Table entries give the minimum direct gaps for 10 crystals that contain oxygen. These values come from G0W0@PBE calculations carried out in ABINIT 10.8.3. The crystal structures had been relaxed with PBE before these calculations. The mean atomic mass is not a calculated result. It follows directly from the chemical formula.

| crystal | mean atomic mass (u) | minimum direct gap (eV) |
|---|---|---|
| Li2H2SO (Pm) | 10.66 | 5.896 |
| Na2H2SO (Pm) | 16.01 | 5.341 |
| CaTiO3 (R3m) | 27.19 | 4.840 |
| TiGeO4 (Cmmm) | 30.75 | 2.629 |
| ZrO2 (P4_2/nmc) | 41.07 | 5.686 |
| SrZrO3 (Amm2) | 45.37 | 5.346 |
| LiTaO3 (cubic perovskite) | 47.18 | 4.575 |
| ZrHfO4 (P4/mmm) | 55.62 | 4.787 |
| HfO2 (rutile) | 70.16 | 5.702 |
| HfO2 (P4_2/nmc) | 70.16 | 6.385 |

The minimum direct gap ranges from 2.629 eV for TiGeO4 to 6.385 eV for HfO2 (P4_2/nmc). There is no discernible relation between the mean atomic mass and the minimum direct gap in these data.